Formation energy and band gap calculated for crystals that contain silver

The table below gives formation energy and band gap for 10 crystals that contain silver. All values were obtained from OFR2 calculations carried out in VASP.

| crystal | structure | formation energy (eV/atom) | band gap (eV) |
|---|---|---|---|
| Ta2Ag3 | I4/mmm | 0.301 | 0.00 |
| CuAg | CsCl type | 0.128 | 0.00 |
| Ag5Pt3 | R-3m | -0.037 | 0.00 |
| InAg2Au | P4/mmm | -0.114 | 0.00 |
| Zr3Al3Ag2Pd | P-62m | -0.465 | 0.00 |
| InCd2AgSe4 | I-42m | -0.561 | 0.37 |
| GaCd2AgSe4 | I-42m | -0.567 | 0.59 |
| AlCd2AgSe4 | I-42m | -0.658 | 0.98 |
| AlAgO2 | P6_3/mmc | -2.049 | 1.62 |
| LiTa2AgO6 | R3 | -2.408 | 2.33 |

The formation energy and the band gap broadly move in opposite directions: a higher formation energy usually goes with a smaller band gap. For AlCd2AgSe4 -0.658 eV/atom, GaCd2AgSe4 -0.567 eV/atom, InCd2AgSe4 -0.561 eV/atom, which varies one element down a group of the periodic table, each step raises the formation energy.